**Band gap, effective hole mass and effective electron mass of crystals that contain fluorine from calculation**

The following table gives the band gap, effective hole mass and effective electron mass for 6 crystals that contain fluorine. These values come from PBE calculations carried out in Elk. The geometries entering these calculations had been relaxed with PBEsol. No calculation enters the mean atomic mass, which is fixed by the chemical formula.

| crystal | band gap (eV) | hole mass (mₑ) | mean atomic mass (u) | electron mass (mₑ) |
|---|---|---|---|---|
| Na2MgF4 (I4/mmm) | 5.944 | 3.4 | 20.90 | 0.57 |
| NaF (rock salt) | 6.319 | 2.4 | 20.99 | 0.56 |
| SrF2 (fluorite) | 7.089 | 2.2 | 41.87 | 0.51 |
| NaBrF (I4/mmm) | 0.913 | 1.2 | 40.63 | 0.69 |
| SrIF (P6_3/mmc) | 3.734 | 0.7 | 77.84 | 0.44 |
| Ca3PF3 (Pm-3m) | 2.251 | 0.5 | 29.74 | 0.64 |

The band gap mostly decreases as the effective electron mass increases. Compared with SrIF, NaF has a larger effective electron mass (0.56 mₑ against 0.44 mₑ) but a larger band gap (6.319 eV against 3.734 eV), contrary to the trend. The band gap spans from 0.913 eV for NaBrF to 7.089 eV for SrF2.